## Effective hole mass and mean nearest-neighbour distance of crystals that contain gallium from calculation

Calculations with WC in SIESTA supply the effective hole mass and mean nearest-neighbour distance of the 11 crystals that contain gallium gathered in the following table. Calculations of this kind do not show whether all of these crystals can be made, and some of them exist only on paper.

| crystal | hole mass (mₑ) | mean nearest-neighbour distance (Å) |
|---|---|---|
| GaAlP2 (P-4m2) | 0.276 | 2.375 |
| ScAlGaInS6 (R3) | 1.074 | 2.447 |
| Sc2GaN3 (I4/mmm) | 0.336 | 2.169 |
| Ga2HgSe4 (I-4) | 0.215 | 2.486 |
| ScAlGaBiO6 (R3) | 1.639 | 1.989 |
| GaBi3O6 (R3) | 1.449 | 2.136 |
| AlGa2As2P (P3m1) | 0.136 | 2.423 |
| Ga5AsP4 (I-4m2) | 0.180 | 2.383 |
| AlGaIn2O6 (R3) | 1.632 | 1.967 |
| MgGa2Te4 (I-4) | 0.257 | 2.678 |
| SrLaGaO4 (I4mm) | 2.232 | 2.112 |

A larger effective hole mass is, for the most part, accompanied by a smaller mean nearest-neighbour distance. Against this tendency, MgGa2Te4 has a larger effective hole mass than AlGa2As2P (0.257 mₑ against 0.136 mₑ) but a larger mean nearest-neighbour distance (2.678 Å against 2.423 Å).

A further exception is found for ScAlGaInS6 and GaAlP2. ScAlGaInS6 has the larger effective hole mass (1.074 mₑ against 0.276 mₑ), yet its mean nearest-neighbour distance of 2.447 Å is larger than the 2.375 Å of GaAlP2. With 2.232 mₑ, SrLaGaO4 has the largest effective hole mass in the table, and AlGa2As2P has the smallest, at 0.136 mₑ.